Crystals that contain yttrium: effective electron mass and mean nearest-neighbour distance

Calculations with PBE in VASP 6.6.1 were performed for 12 crystals that contain yttrium, and the resulting effective electron mass and mean nearest-neighbour distance are collected in the table below.

| crystal | electron mass (mₑ) | mean nearest-neighbour distance (Å) |
|---|---|---|
| LuYNb2O8 (P1) | 2.059 | 2.0183 |
| YSc4B2N7 (Cm) | 1.247 | 1.8734 |
| Y2SeO2 (P-3m1) | 0.644 | 2.4258 |
| La6LuYO12 (R-3) | 0.587 | 2.3033 |
| LaYMgO4 (I4mm) | 0.562 | 2.0800 |
| Y2TaNbO8 (P-4m2) | 0.491 | 2.0257 |
| LuY3O6 (R3) | 0.464 | 2.2199 |
| Y2GeS4 (I-4m2) | 0.415 | 2.7148 |
| Y5GaN6 (Cm) | 0.286 | 2.2000 |
| CaY4CdSe8 (F-43m) | 0.276 | 2.7888 |
| Y2Al3BN6 (P3m1) | 0.251 | 1.8689 |
| YSc2Ga2InN6 (C2) | 0.213 | 2.1859 |

Of the crystals listed, CaY4CdSe8 has the largest mean nearest-neighbour distance, at 2.7888 Å, and Y2Al3BN6 the smallest, at 1.8689 Å. In this set of crystals, the effective electron mass shows no clear dependence on the mean nearest-neighbour distance. LuYNb2O8 and Y2TaNbO8 have nearly the same mean nearest-neighbour distance (2.0183 Å and 2.0257 Å), but clearly different values of the effective electron mass (2.059 mₑ and 0.491 mₑ).

The calculations do not establish that every crystal listed can be made. Some are hypothetical and exist only on paper.